Below are the density and mean nearest-neighbour distance of 11 crystals of space group C2/m that contain oxygen. The calculations used PBEsol as implemented in CP2K 2026.2.

```
crystal     density (g/cm³)  mean nearest-neighbour distance (Å)
Y2Si2O7                 4.0                               1.7505
Al2O3                   3.6                               1.8003
MgTa2O6                 7.2                               1.8800
Li3Al2NiO6              3.9                               1.9386
Li3Al2GaO6              3.9                               1.9762
Li2AlGaO4               4.2                               1.9844
HfTa3O8                10.0                               2.0157
Zr3HfO8                 6.3                               2.0841
Mg2VO3                  4.2                               2.0937
LuScO3                  7.4                               2.1244
Sr2TaBiO6               7.4                               2.1260
```

The density and the mean nearest-neighbour distance tend to rise together: a higher density usually comes with a larger mean nearest-neighbour distance. The tendency does not hold for MgTa2O6 and Li2AlGaO4. Although MgTa2O6 has a higher density (7.2 g/cm³ against 4.2 g/cm³), its mean nearest-neighbour distance of 1.8800 Å is smaller than the 1.9844 Å of Li2AlGaO4. Likewise, the mean nearest-neighbour distance of HfTa3O8 is smaller than that of Mg2VO3 (2.0157 Å against 2.0937 Å), even though HfTa3O8 has the higher density, 10.0 g/cm³ against 4.2 g/cm³. Averaged over the 3 crystals that contain tantalum, the density is 8.2 g/cm³. For the rest it is 4.7 g/cm³. HfTa3O8 has the highest density in the table, 10.0 g/cm³, and Al2O3 has the lowest density, 3.6 g/cm³.